Listed below are the minimum optical phonon frequency and shear modulus of 14 crystals that contain bromine, as calculated with PBEsol in VASP.

```
crystal    structure  min. optical phonon at Γ (cm⁻¹)  shear modulus (GPa)
In3Br2Cl       P-6m2                               23                  3.6
Cs2ZrBr6       Fm-3m                               28                  6.1
K2SnBr6        Fm-3m                              -34                  6.5
K2CuBr4       P4/mmm                               47                  6.7
Rb2PdBr6       Fm-3m                               24                  7.1
KSnPBr2        P-6m2                             -227                  8.1
InBr            Cmcm                               24                  9.8
Cs5Br2Cl3       Cmmm                               26                 10.2
Cu2BrCl       Pmc2_1                               19                 11.9
Mg2PBr         P-6m2                               66                 13.5
La2Br3F3         P-6                               54                 13.9
La2Br3Cl3        P-6                               77                 17.8
Li5BrCl4        Immm                               82                 22.4
AlSnBrN2       I-4m2                               93                 62.5
```

The highest shear modulus in the table belongs to AlSnBrN2, at 62.5 GPa, and the lowest to In3Br2Cl, at 3.6 GPa. Crystals with a higher shear modulus mostly have a higher minimum optical phonon frequency as well, though the rule does not hold for every pair. Against this tendency, Cu2BrCl has a higher shear modulus than Cs2ZrBr6 (11.9 GPa against 6.1 GPa) but a lower minimum optical phonon frequency (19 cm⁻¹ against 28 cm⁻¹). For the crystals that contain tin, 3 in number, the mean shear modulus is 25.7 GPa. The rest come to 11.2 GPa.

Imaginary phonon frequencies are listed as negative numbers in this table. Any such entry shows that the structure is unstable as given.